Net spin moment per atom and band gap on the k-point mesh for a set of crystals of space group P3m1

This table gives calculated net spin moment per atom and band gap on the k-point mesh for 8 crystals of space group P3m1. The method is r2SCAN, and the calculations were done in VASP. The crystal structures were relaxed beforehand with PBE+U. Gaps under 0.1 eV are given as zero. The mean atomic mass is given for reference. It is derived from the formula, not computed.

| crystal | net moment per atom (μB) | mean atomic mass (u) | gap on the k-point mesh (eV) |
|---|---|---|---|
| MnCo4O5 | 0.2 | 37.07 | 0.1 |
| MgMnZn8O10 | 0.2 | 38.11 | 0.0 |
| Zn4CoO5 | 0.3 | 40.04 | 0.0 |
| MgCo4O5 | 0.0 | 34.00 | 0.6 |
| Zn7NiPb2O10 | 0.1 | 54.54 | 0.0 |
| MgZn4Co3O8 | 0.2 | 36.91 | 0.2 |
| Sr6Cr5PtO18 | 0.0 | 42.29 | 0.0 |
| Mg7Mn5O12 | 0.2 | 26.53 | 2.1 |

As a rule here, the mean atomic mass is lower in crystals whose band gap on the k-point mesh is larger. Splitting the table helps here. The 4 crystals that contain magnesium have a mean band gap on the k-point mesh of 0.7 eV, the others one of 0.0 eV.